Crystals that contain gallium: volume per atom and Fermi velocity

Listed are 6 crystals that contain gallium with their volume per atom and Fermi velocity, as calculated with PBE+D3(BJ) in CP2K.

| crystal | structure | volume per atom (Å³) | mean Fermi velocity (×10⁵ m/s) |
|---|---|---|---|
| GaSbP2 | P-4m2 | 24.434 | 5.40 |
| GaInSbN | Pmm2 | 21.299 | 7.49 |
| GaSbAsN | Pmm2 | 19.643 | 5.44 |
| Ga2SbN | P-4m2 | 19.200 | 6.37 |
| GaAs | rock salt | 18.886 | 9.67 |
| GaP | NiAs type | 16.767 | 7.58 |

The volume per atom and the Fermi velocity largely run against each other: a larger volume per atom usually comes with a lower Fermi velocity. One exception is GaInSbN compared with GaSbAsN: its volume per atom is larger (21.299 Å³ against 19.643 Å³), but its Fermi velocity is higher (7.49 ×10⁵ m/s against 5.44 ×10⁵ m/s).